# Progress table: substitution energy and change in volume per atom of nickel-doped crystals

So far I have finished 13 nickel-doped crystals. The table shows their substitution energy and change in volume per atom, all calculated with PBEsol in VASP.

```
crystal      crystal structure                                                               defect  substitution energy (eV)  change in volume (%)
SrTiO3        cubic perovskite                                           Ni-doped, cell of 35 atoms                     7.914                -1.851
LaRu2Si2                I4/mmm                                           Ni-doped, cell of 25 atoms                     2.750                -1.238
Al2Ga3As2P3                 Cm                                           Ni-doped, cell of 30 atoms                     1.970                -1.649
RuB2                      Pmmn                                           Ni-doped, cell of 24 atoms                     1.456                -1.198
BiFeO3                     R3c                                           Ni-doped, cell of 30 atoms                     1.421                -1.524
Ag2BrCl                   P3m1                                           Ni-doped, cell of 36 atoms                     1.137                -1.924
YPt3                Cu3Au type                                           Ni-doped, cell of 32 atoms                     0.895                -0.616
Pt2Si                     Fmmm  Ni-doped, +1.2% biaxial strain in the (110) plane, cell of 24 atoms                     0.578                -0.628
ZnSnP2                   I-42d                                           Ni-doped, cell of 32 atoms                     0.535                -1.522
Fe7Co                    Im-3m                                           Ni-doped, cell of 32 atoms                     0.280                 0.121
Au3Pt               Cu3Au type                                           Ni-doped, cell of 32 atoms                     0.214                -0.726
HfCo2Si2                I4/mmm                                           Ni-doped, cell of 25 atoms                     0.128                 0.179
FeCo2Si                Heusler                                           Ni-doped, cell of 32 atoms                    -0.130                -0.458
```

I see a general tendency for a larger change in volume per atom to go with a lower substitution energy. I note an exception in Ni-doped LaRu2Si2 compared with Ni-doped Ag2BrCl: its change in volume per atom is larger (-1.238 % versus -1.924 %), while its substitution energy is higher (2.750 eV versus 1.137 eV).

The same kind of exception appears for Ni-doped RuB2 and Ni-doped ZnSnP2. With -1.198 %, the change in volume per atom of Ni-doped RuB2 is larger than the -1.522 % of Ni-doped ZnSnP2, yet the substitution energy of Ni-doped RuB2, 1.456 eV, is higher than that of Ni-doped ZnSnP2, 0.535 eV. The 3 crystals that contain cobalt have a mean change in volume per atom of -0.053 %, while the others average -1.288 %. Of the crystals in the table, Ni-doped HfCo2Si2 has the largest change in volume per atom (0.179 %) and Ni-doped Ag2BrCl the smallest change in volume per atom (-1.924 %).